Computed work function, mean nearest-neighbour distance, density of states near the Fermi level and surface energy of films that contain tantalum

We calculated the work function, mean nearest-neighbour distance, density of states near the Fermi level and surface energy of 10 films that contain tantalum with r2SCAN. The runs were done in the unnamed code. The table below collects the results.

| crystal | crystal structure | film | work function (eV) | mean nearest-neighbour distance (Å) | DOS within 0.2 eV of the Fermi level (states/eV per atom) | surface energy (J/m²) |
|---|---|---|---|---|---|---|
| TaNb(010) | Cmmm | 13.9 Å | 4.7 | 2.80 | 1.283 | 2.4 |
| TaAl3(100) | I4/mmm | 7.7 Å | 4.4 | 2.69 | 0.465 | 2.2 |
| Ta5CoMo4(110) | P4/mmm | 9.0 Å | 4.7 | 2.66 | 0.800 | 2.8 |
| TaGe2(0001) | P6_222 | 17.9 Å | 4.4 | 2.61 | 0.511 | 1.8 |
| TiTaSi2Ge2(100) | C2 | 6.4 Å | 4.3 | 2.56 | 0.484 | 1.8 |
| Ta2NbC3(001) | Immm | 18.9 Å | 4.1 | 2.19 | 0.354 | 3.5 |
| YTaC2(10-10) | R-3m | 4.7 Å | 4.0 | 2.13 | 0.806 | 3.5 |
| HfTa2NbC4(010) | C2/m | 6.3 Å | 3.9 | 2.11 | 0.412 | 3.5 |
| TaWN2(100) | Imm2 | 4.4 Å | 4.2 | 2.09 | 0.809 | 2.9 |
| TaMoO4(100) | Cmmm | 10.4 Å | 4.2 | 1.96 | 0.453 | 1.0 |

At 2.80 Å, TaNb(010) shows the largest mean nearest-neighbour distance of the set. TaMoO4(100) shows the smallest, with 1.96 Å. We observe a positive trend between the work function and the mean nearest-neighbour distance. Exceptions may occur. TaMoO4(100) and YTaC2(10-10) form an exception. TaMoO4(100) leads in work function, with 4.2 eV against 4.0 eV. Its mean nearest-neighbour distance is smaller nonetheless, with 1.96 Å against 2.13 Å.